Crystals that contain oxygen and their calculated effective hole mass, mean nearest-neighbour distance, formation energy and density

The following table holds calculated values. It gives the effective hole mass, mean nearest-neighbour distance, formation energy and density for 8 crystals that contain oxygen. The calculations used PBEsol in VASP.

| crystal | hole mass (mₑ) | mean nearest-neighbour distance (Å) | formation energy (eV/atom) | density (g/cm³) |
|---|---|---|---|---|
| TaVSb2O10 (Cm) | 2.1 | 1.868 | -1.93 | 5.692 |
| MgZnSiO4 (I2_12_12_1) | 3.0 | 1.739 | -2.49 | 3.804 |
| Hf2ZnHgO6 (R-3) | 2.1 | 2.041 | -2.49 | 9.787 |
| HfTi2Pb3O9 (Cmm2) | 0.5 | 2.024 | -2.50 | 8.832 |
| TaVO5 (Cm) | 2.2 | 1.793 | -2.60 | 5.737 |
| MgTaNbO6 (P4_2nm) | 2.0 | 1.988 | -2.89 | 6.395 |
| Ba2LaTaO6 (R-3) | 1.5 | 2.181 | -3.18 | 7.169 |
| ScAl3O6 (R32) | 1.2 | 1.910 | -3.19 | 3.944 |

Where the mean nearest-neighbour distance is larger, the density is usually higher too. Compare ScAl3O6 with TaVO5. The mean nearest-neighbour distance is larger for ScAl3O6 (1.910 Å against 1.793 Å). The density is lower for ScAl3O6 (3.944 g/cm³ against 5.737 g/cm³). This runs against the tendency.